Results for crystals of three elements: volume per atom and density

The volume per atom and density given here for 15 crystals of three elements were obtained by calculation, with r2SCAN as the method and GPAW 26.7.0 as the code. No calculation is needed for the mean atomic mass, since it follows from the formula alone.

\begin{tabular}{lrrrr}
\hline
crystal & structure & volume per atom (Å³) & mean atomic mass (u) & density (g/cm³) \\
\hline
CaZnF4 & I4\_1/a & 12.664 & 30.24 & 3.966 \\
CaSnF6 & Fm-3m & 18.706 & 34.10 & 3.027 \\
Na2Se2S & Cmc2\_1 & 23.936 & 47.20 & 3.274 \\
HfTiO4 & P-4m2 & 10.460 & 48.39 & 7.683 \\
Al3BAs4 & P-43m & 20.481 & 48.93 & 3.967 \\
BaTiS3 & P3m1 & 23.866 & 56.28 & 3.916 \\
In2GeS4 & I-4m2 & 21.516 & 61.50 & 4.746 \\
Si5Ge4Sn3 & P31m & 24.475 & 65.59 & 4.450 \\
SiGe4Sn & P3m1 & 24.247 & 72.89 & 4.992 \\
Si5Sn2Pb & Cmm2 & 25.590 & 73.13 & 4.745 \\
CsGeBr3 & cubic perovskite & 34.224 & 89.05 & 4.321 \\
Ge2PbSe3 & P-3m1 & 24.405 & 98.23 & 6.684 \\
NaPbSb & P4/nmm & 34.077 & 117.32 & 5.717 \\
PtRh2Mo & Pmm2 & 14.602 & 124.21 & 14.125 \\
Cs3KAu4 & Im-3m & 37.378 & 153.21 & 6.806 \\
\hline
\end{tabular}

For most pairs of crystals in the table, the one whose density is higher also has the higher mean atomic mass. One exception is HfTiO4 compared with CsGeBr3. Although the density of HfTiO4 is higher, at 7.683 g/cm³ against 4.321 g/cm³, its mean atomic mass of 48.39 u is lower than the 89.05 u of CsGeBr3. Although its atoms are heavier, CsGeBr3 is the less dense of the two because they take up more room, with a volume per atom of 34.224 Å³ against 10.460 Å³ for HfTiO4. Since density is the mean atomic mass divided by the volume per atom, the larger volume accounts for the difference.